### The maximum shift of a host atom and density of states near the Fermi level of point defects in crystals that contain titanium

The table covers 7 point defects in crystals that contain titanium. Its columns give the maximum shift of a host atom and density of states near the Fermi level. Every value comes from a calculation with LDA in GPAW.

```
crystal	crystal structure	defect	max. shift of a host atom (Å)	DOS within 0.4 eV of the Fermi level (states/eV per atom)
TiAlWC	P-3m1	C interstitial, cell of 33 atoms	0.20	0.38
Y2Ti2SiGe	P4mm	Ti-on-Y antisite (next to 1 Ge, 4 Si and 4 Ti), cell of 24 atoms	0.08	1.02
TiNbCo4	F-43m	Co vacancy, cell of 23 atoms	0.13	1.40
YTi2Ga4	I4/mmm	H interstitial, cell of 29 atoms	0.11	0.71
Zr3TiC4	Pm-3m	Ti vacancy, cell of 31 atoms	0.18	0.29
TiNbAl6	C2/m	H interstitial, cell of 25 atoms	0.08	0.26
Ti4TaNb2Al9	Pmmm	Al-on-Ti antisite (site 2 of 4), cell of 32 atoms	0.09	0.59
```

- Knowing the maximum shift of a host atom of a crystal in this table says little about its density of states near the Fermi level.
- In density of states near the Fermi level, the Co vacancy in TiNbCo4 leads the table with 1.40 states/eV per atom. The H interstitial in TiNbAl6 comes last with 0.26 states/eV per atom.
- Split the table in two. The 3 crystals that contain aluminium average 0.41 states/eV per atom in density of states near the Fermi level. The others average 0.85 states/eV per atom.